### Minimum direct gap, layer spacing and mean nearest-neighbour distance for a set of sheets that contain indium

Here we compare 11 sheets that contain indium. For each one the table gives the minimum direct gap, layer spacing and mean nearest-neighbour distance. The values come from PBE+D3(BJ) calculations in GPAW 26.7.0.

| crystal | form | minimum direct gap (eV) | layer spacing (Å) | mean nearest-neighbour distance (Å) |
|---|---|---|---|---|
| InSbTe2Se | 3 layers | 0.6 | 9.623 | 2.924 |
| InSbTe2S | 2 layers | 0.8 | 9.414 | 2.843 |
| InTe | turned 180°, Te over a hollow | 1.0 | 8.594 | 2.816 |
| GaInTe2 | parallel, Te over Te | 1.2 | 9.393 | 2.690 |
| GaInTeSe | turned 180°, Te over a hollow | 1.1 | 8.239 | 2.643 |
| In8Se5S3 | 2 layers | 1.3 | 8.251 | 2.586 |
| Ga5In3Se8 | 2 layers | 1.3 | 8.117 | 2.514 |
| Ga5InSe4S2 | 2 layers | 1.6 | 7.968 | 2.432 |
| Ga3InSe2S2 | 2 layers | 1.6 | 7.991 | 2.421 |
| AlInS3 | 3 layers | 1.6 | 8.930 | 2.398 |
| AlInCdS4 | parallel, S over a deeper S | 0.9 | 12.495 | 2.376 |

AlInCdS4 has the largest layer spacing in the table, at 12.495 Å. Ga5InSe4S2 has the smallest, at 7.968 Å. The table shows a trend. The minimum direct gap is usually smaller in crystals whose layer spacing is larger. GaInTeSe has a layer spacing of 8.239 Å and a minimum direct gap of 1.1 eV. AlInS3 has a larger layer spacing, 8.930 Å. Its minimum direct gap, 1.6 eV, is nonetheless larger. This pair goes against the trend. The mean layer spacing is 8.365 Å for the 6 crystals that contain selenium and 9.765 Å for all others.